The table lists the electron affinity, minimum direct gap and ionisation energy of 10 films with (11-20) faces, all calculated with r2SCAN+D3(BJ) in the unnamed code. Before these calculations, the structures were relaxed with r2SCAN, which is not the method used for the values themselves.

```
crystal             crystal structure    film  electron affinity (eV)  minimum direct gap (eV)  ionisation energy (eV)
LuGaO3(11-20)                     R3c  10.8 Å                    3.49                     3.38                   6.857
ZnCdTe2(11-20)                   P3m1   6.6 Å                    3.39                     2.39                   5.699
Zn5Te4Se(11-20)                   R3m   8.5 Å                    3.31                     2.24                   5.541
Zn2Cd3Se2S3(11-20)                R3m   6.1 Å                    3.82                     2.21                   6.035
ZnCdSeS(11-20)                    R3m  10.0 Å                    4.01                     1.98                   5.988
CdSnO3(11-20)                     R-3   5.5 Å                    5.04                     1.86                   6.868
In3AsP2(11-20)                   P3m1   8.5 Å                    3.89                     1.46                   5.347
In5P3N2(11-20)                    R3m   7.8 Å                    4.50                     0.92                   5.381
Ga3InSb2As2(11-20)               P3m1  10.7 Å                    4.01                     0.89                   4.895
ScGa3C3(11-20)                  P-6m2   6.9 Å                    3.32                     0.74                   3.818
```

The ionisation energy and the minimum direct gap largely go together: a higher ionisation energy usually comes with a larger minimum direct gap. CdSnO3(11-20) and ZnCdTe2(11-20) provide a counterexample. The ionisation energy of CdSnO3(11-20) is higher (6.868 eV against 5.699 eV), but the minimum direct gap of CdSnO3(11-20) is smaller (1.86 eV against 2.39 eV). The 4 crystals that contain cadmium have a mean ionisation energy of 6.147 eV, against 5.306 eV for the others. At 6.868 eV, the ionisation energy of CdSnO3(11-20) is the highest in the table. At the other end stands ScGa3C3(11-20), whose ionisation energy of 3.818 eV is the lowest.